### Substitution energy and distance to the site's neighbours of nickel-doped crystals

Here you will find calculated values of the substitution energy and distance to the site's neighbours for 14 nickel-doped crystals. The calculations were done with MACE-MPA-0 in MACE.

```
crystal   crystal structure                      defect  substitution energy (eV)  mean distance to neighbours (Å)
Fe11Si5               Pm-3m  Ni-doped, cell of 32 atoms                    -0.004                           2.4410
Co4Si3Ge                 R3  Ni-doped, cell of 32 atoms                     0.175                           2.5657
Au                      fcc  Ni-doped, cell of 27 atoms                     0.436                           2.8833
Fe                      fcc  Ni-doped, cell of 27 atoms                     0.062                           2.5098
AlAs            zinc blende  Ni-doped, cell of 32 atoms                     1.573                           2.3117
Ta                      bcc  Ni-doped, cell of 32 atoms                    -0.128                           2.8205
PdIrGe               P4/nmm  Ni-doped, cell of 24 atoms                     0.632                           2.3611
Al2Rh          antifluorite  Ni-doped, cell of 24 atoms                     1.461                           2.4824
AlPd              CsCl type  Ni-doped, cell of 32 atoms                     0.583                           2.5866
Fe7Co                 Im-3m  Ni-doped, cell of 32 atoms                     0.227                           2.4987
BaSrSi4               P-3m1  Ni-doped, cell of 24 atoms                    -0.752                           2.2397
Ru6WMo                P-6m2  Ni-doped, cell of 24 atoms                     0.171                           2.7145
PtIrMo6                Pm-3  Ni-doped, cell of 32 atoms                     0.713                           2.7407
W4Si7Ge                Amm2  Ni-doped, cell of 36 atoms                     0.774                           2.6085
```

Of all crystals in the table, Ni-doped AlAs has the highest substitution energy (1.573 eV) and Ni-doped BaSrSi4 the lowest (-0.752 eV). There is no clear connection between the substitution energy and the distance to the site's neighbours among these crystals. If the table is split into the 3 crystals that contain aluminium and the rest, the mean substitution energy is 1.206 eV for the first group and 0.210 eV for the second. All defects are treated as neutral. Their energies refer to atoms exchanged with the pure elements.